### Density and mean nearest-neighbour distance of crystals that contain oxygen

For this table I ran VASP with revTPSS on 15 crystals that contain oxygen and took their density and mean nearest-neighbour distance from the output. The mean atomic mass is not something I calculated. It follows directly from the formula.

\begin{tabular}{lrrr}
\hline
crystal & mean atomic mass (u) & density (g/cm³) & mean nearest-neighbour distance (Å) \\
\hline
Li2O (Pn-3m) & 10 & 1.380 & 1.8006 \\
CsLiSO (P3m1) & 47 & 3.005 & 2.1615 \\
Mg3SeO2 (P-3m1) & 31 & 3.953 & 2.2954 \\
SrCaO2 (P4/nmm) & 40 & 4.205 & 2.4156 \\
Sr2ScNbO6 (I4/m) & 41 & 5.072 & 2.1430 \\
Ba3GeO (Pm-3m) & 100 & 5.410 & 2.8999 \\
SnSiO4 (Cmmm) & 35 & 5.780 & 1.8442 \\
BaO (rock salt) & 77 & 5.852 & 2.7915 \\
Cu2O (Pn-3m) & 48 & 6.090 & 1.8504 \\
LaLuAl2O6 (P-3m1) & 46 & 6.310 & 1.9353 \\
Ba3PbO (Pm-3m) & 127 & 6.457 & 2.9596 \\
LaFeO3 (R3m) & 49 & 6.674 & 2.0530 \\
BaZr2PbO6 (Amm2) & 62 & 6.985 & 2.1902 \\
BaBiO3 (C2/m) & 79 & 7.844 & 2.2758 \\
LaLu2YO6 (Pm) & 67 & 8.427 & 2.2138 \\
\hline
\end{tabular}

Of all the crystals here, LaLu2YO6 has the highest density, 8.427 g/cm³, and Li2O the lowest density, 1.380 g/cm³. I see a general trend: a higher density usually comes with a higher mean atomic mass. I'd point out LaFeO3 and Ba3GeO as a counterexample. LaFeO3 has a density of 6.674 g/cm³ and Ba3GeO one of 5.410 g/cm³, while their mean atomic masses are 49 u and 100 u, so the mean atomic mass of LaFeO3 is lower. Ba3GeO has the heavier atoms, yet it is less dense than LaFeO3. This comes from the larger volume per atom, 30.73 Å³ compared with 12.08 Å³.